# Hydrogen-doped crystals that contain oxygen: distance to the site's neighbours and change in volume per atom

The table lists distance to the site's neighbours and change in volume per atom for 8 hydrogen-doped crystals that contain oxygen. All values were calculated with PET-OMat-S in UPET.

<table>
<tr><th>crystal</th><th>crystal structure</th><th>defect</th><th>mean distance to neighbours (Å)</th><th>change in volume (%)</th></tr>
<tr><td>BaZrO3</td><td>cubic perovskite</td><td>H-doped, cell of 40 atoms</td><td>2.20</td><td>0.04</td></tr>
<tr><td>LiNbO3</td><td>R3c</td><td>H-doped, cell of 40 atoms</td><td>2.21</td><td>-0.62</td></tr>
<tr><td>CeO2</td><td>I4/mmm</td><td>H-doped, +1.6% biaxial strain in the (001) plane, cell of 24 atoms</td><td>2.44</td><td>0.29</td></tr>
<tr><td>In2Si2O7</td><td>C2/m</td><td>H-doped, cell of 44 atoms</td><td>1.55</td><td>0.60</td></tr>
<tr><td>GeO2</td><td>P4_12_12</td><td>H-doped, cell of 24 atoms</td><td>1.77</td><td>2.50</td></tr>
<tr><td>CoSO4</td><td>Cmcm</td><td>H-doped, cell of 36 atoms</td><td>1.36</td><td>5.56</td></tr>
<tr><td>MgZn7O8</td><td>Pm</td><td>H-doped, cell of 32 atoms</td><td>2.03</td><td>0.15</td></tr>
<tr><td>La4Zr3HfO14</td><td>R-3m</td><td>H-doped, cell of 44 atoms</td><td>2.14</td><td>-0.09</td></tr>
</table>

H-doped CoSO4 and H-doped LiNbO3 mark the two ends of the change in volume per atom range. The value is 5.56 % for H-doped CoSO4 and -0.62 % for H-doped LiNbO3. The change in volume per atom and the distance to the site's neighbours tend to move in opposite directions in this table. Compare H-doped CeO2 with H-doped La4Zr3HfO14. The change in volume per atom is 0.29 % for H-doped CeO2 and -0.09 % for H-doped La4Zr3HfO14. The distance to the site's neighbours is 2.44 Å for H-doped CeO2 and 2.14 Å for H-doped La4Zr3HfO14, so H-doped CeO2 has the larger distance to the site's neighbours despite its larger change in volume per atom.